Survey of band gap, ionisation energy, electron affinity and mean nearest-neighbour distance in films with (110) faces

Listed below are 12 films with (110) faces with their band gap, ionisation energy, electron affinity and mean nearest-neighbour distance. All values were computed with PBE using SIESTA.

| crystal | crystal structure | film | band gap (eV) | ionisation energy (eV) | electron affinity (eV) | mean nearest-neighbour distance (Å) |
|---|---|---|---|---|---|---|
| Li3Al3Br2F10(110) | – | 9 Å, Br at the surface | 4.5 | 7.13 | 2.58 | 1.8142 |
| AlN(110) | rock salt | 5.7 Å | 0.7 | 4.52 | 3.81 | 1.9241 |
| TiC(110) | zinc blende | 14.9 Å | 0.2 | 3.13 | 2.97 | 2.0206 |
| Na2HgO2(110) | I4/mmm | 9.8 Å | 1.7 | 4.51 | 2.77 | 2.1510 |
| Al2SbP(110) | – | 8 Å, Sb at the surface | 0.2 | 4.13 | 3.97 | 2.4237 |
| K2NaF3(110) | – | 11 Å, Na at the surface | 4.7 | 5.94 | 1.28 | 2.4850 |
| TiSnSe4(110) | Imma | 8.0 Å | 0.2 | 5.70 | 5.48 | 2.5638 |
| In5Sb2As3(110) | – | 11 Å, Sb at the surface | 0.3 | 4.16 | 3.90 | 2.6785 |
| Na2Se(110) | antifluorite | 4.8 Å | 2.4 | 4.13 | 1.76 | 2.8613 |
| InBi(110) | zinc blende | 9.7 Å | 0.2 | 3.97 | 3.74 | 2.9649 |
| SrCl2(110) | fluorite | 12.2 Å | 4.8 | 5.96 | 1.12 | 2.9897 |
| Na2Te(110) | – | 8 Å, Na at the surface | 2.0 | 4.35 | 2.35 | 3.0998 |

The electron affinity ranges from 1.12 eV for SrCl2(110) to 5.48 eV for TiSnSe4(110). The electron affinity and the band gap broadly move in opposite directions across the table. The trend does not hold for In5Sb2As3(110) against TiC(110). Although In5Sb2As3(110) has a larger electron affinity, 3.90 eV compared with 2.97 eV, its band gap of 0.3 eV is larger than the 0.2 eV of TiC(110).